### Results for nitrogen-doped crystals that contain oxygen: distance to the site's neighbours and change in volume per atom

Calculations with SevenNet-l3i5+D3(BJ) in SevenNet 0.13.0 give the distance to the site's neighbours and change in volume per atom of 11 nitrogen-doped crystals that contain oxygen, collected in the table.

| crystal | crystal structure | defect | mean distance to neighbours (Å) | change in volume (%) |
|---|---|---|---|---|
| MgVO3 | Cmcm | N-doped, cell of 40 atoms | 1.62 | 0.183 |
| LuScSi2O7 | C2 | N-doped, cell of 33 atoms | 1.69 | 0.307 |
| La2O3 | C2/m | N-doped, −1% biaxial strain in the (11-20) plane, cell of 30 atoms | 2.71 | 0.392 |
| Lu2TaNbO8 | P2 | N-doped, cell of 24 atoms | 1.97 | 0.489 |
| SiO2 | P3_121 | N-doped, cell of 27 atoms | 1.74 | 0.508 |
| Ba2ZrHfO6 | P4/mmm | N-doped, cell of 30 atoms | 2.11 | 0.606 |
| MgZnGe2O6 | R3 | N-doped, cell of 40 atoms | 1.96 | 0.662 |
| NaNbO3 | R3c | N-doped, cell of 30 atoms | 1.94 | 0.822 |
| TiSi3O8 | Immm | N-doped, cell of 36 atoms | 1.79 | 1.240 |
| K6Si2O7 | P2_1/c | N-doped, cell of 30 atoms | 1.76 | 1.391 |
| CsHSO4 | P2_1/c | N-doped, cell of 28 atoms | 1.34 | 1.508 |

The distance to the site's neighbours and the change in volume per atom show no clear relation in this table.